**The density of states near the Fermi level, maximum atomic spin moment and distance to the site's neighbours of point defects in crystals that contain nickel**

For 13 point defects in crystals that contain nickel, the density of states near the Fermi level, maximum atomic spin moment and distance to the site's neighbours were calculated with PBEsol, using the unnamed plane-wave code. The table collects the results.

| crystal | crystal structure | defect | DOS within 0.4 eV of the Fermi level (states/eV per atom) | max. spin moment of an atom (μB) | mean distance to neighbours (Å) |
|---|---|---|---|---|---|
| Al3CoNi2 | P-3m1 | Ga-doped, cell of 36 atoms | 0.6 | 0.1 | 2.473 |
| InNi3 | Cu3Au type | Pd-doped, cell of 32 atoms | 1.1 | 0.3 | 2.662 |
| NiAg2O2 | R-3m | 12.5% N | 0.4 | 0.6 | 1.891 |
| In2Ni6BiSb | Pmm2 | 16.7% Mn | 0.7 | 2.3 | 2.621 |
| CoNiRu2 | Pmmm | 6.25% Fe | 1.3 | 2.5 | 2.543 |
| Fe2CoNi | P4/mmm | 16.7% Mn | 1.2 | 2.5 | 2.419 |
| FeNi | C2 | 16.7% Co | 1.0 | 2.6 | 2.475 |
| Fe2Co3Ni3 | Pmmm | Au-doped, cell of 32 atoms | 0.9 | 2.7 | 2.555 |
| Fe3Co4Ni5 | Amm2 | Ru-doped, cell of 24 atoms | 1.0 | 2.7 | 2.499 |
| Fe7Co4Ni3 | P4/mmm | 14.3% Cu | 0.9 | 2.8 | 2.590 |
| FeNi2Pt | Cmmm | 6.25% Pd | 1.0 | 2.9 | 2.625 |
| Mn2CoNi9 | P4/mmm | V-doped, cell of 48 atoms | 1.1 | 3.3 | 2.464 |
| MnFe2Ni5Pd4 | Pmm2 | 5% Co | 0.8 | 3.4 | 2.554 |

No clear connection between the maximum atomic spin moment and the density of states near the Fermi level appears among these crystals.